## Calculated minimum optical phonon frequency and maximum zone-centre phonon frequency without LO shift of crystals of space group Cmcm

Here we list 12 crystals of space group Cmcm together with their minimum optical phonon frequency and maximum zone-centre phonon frequency without LO shift. The values are results of HSE06 calculations that we run in the unnamed plane-wave code.

```
crystal,min. optical phonon at Γ (cm⁻¹),"max. phonon at Γ, no LO shift (cm⁻¹)"
ZrCu2,66.85,208.41
VB,268.18,789.71
TiV2C,190.19,564.66
BaAsF,69.60,248.46
Ti2V,83.48,285.41
MoB,205.50,695.08
ZrV2C,146.38,523.22
MoSi2,156.04,374.49
ZrGe2,103.44,259.41
NbV2C,180.14,581.44
NbSi2,106.86,446.09
Ti3Ru,139.33,335.49
```

Crystals with a higher minimum optical phonon frequency mostly have a higher maximum zone-centre phonon frequency without LO shift as well. The tendency does not hold for TiV2C and NbV2C. With 190.19 cm⁻¹ against 180.14 cm⁻¹, TiV2C has the higher minimum optical phonon frequency, yet its maximum zone-centre phonon frequency without LO shift (564.66 cm⁻¹) is lower than that of NbV2C (581.44 cm⁻¹). A mean maximum zone-centre phonon frequency without LO shift of 548.89 cm⁻¹ holds for the 5 crystals that contain vanadium, against 366.78 cm⁻¹ for the remaining ones.